The table gives surface energy, electron affinity and band gap for 9 films with (010) faces, calculated with PBE in CP2K.

| crystal | crystal structure | film | surface energy (J/m²) | electron affinity (eV) | band gap (eV) |
|---|---|---|---|---|---|
| MgSiN2(010) | Pna2_1 | 13.0 Å | 2.0 | 2.6 | 3.0 |
| ScAl2InO6(010) | P2_1/c | 7.7 Å | 1.0 | 4.3 | 1.6 |
| TiSiO4(010) | Cmmm | 12.7 Å | 0.9 | 6.7 | 1.1 |
| SnSiO4(010) | Cmmm | 6.5 Å | 0.9 | 5.9 | 1.6 |
| ZrGeO4(010) | Cmmm | 6.8 Å | 0.8 | 5.8 | 1.7 |
| AlGaInP3(010) | Cm | 8.0 Å | 0.7 | 4.1 | 1.5 |
| Cs4RbF5(010) | C2/m | 4.3 Å | 0.2 | 0.9 | 4.2 |
| Li2TaNbO6(010) | Amm2 | 10.0 Å | 0.2 | 4.8 | 2.9 |
| Zn5Te2SeS2(010) | Imm2 | 4.1 Å | 0.2 | 3.3 | 1.8 |

The smallest electron affinity is that of Cs4RbF5(010), 0.9 eV. The largest is that of TiSiO4(010), 6.7 eV. A larger electron affinity tends to go with a smaller band gap, though not in every case. Not every pair follows the tendency. ZrGeO4(010) has a larger electron affinity than AlGaInP3(010) (5.8 eV and 4.1 eV), but its band gap is larger (1.7 eV and 1.5 eV). The 5 crystals that contain oxygen have a mean electron affinity of 5.5 eV. The others average 2.7 eV.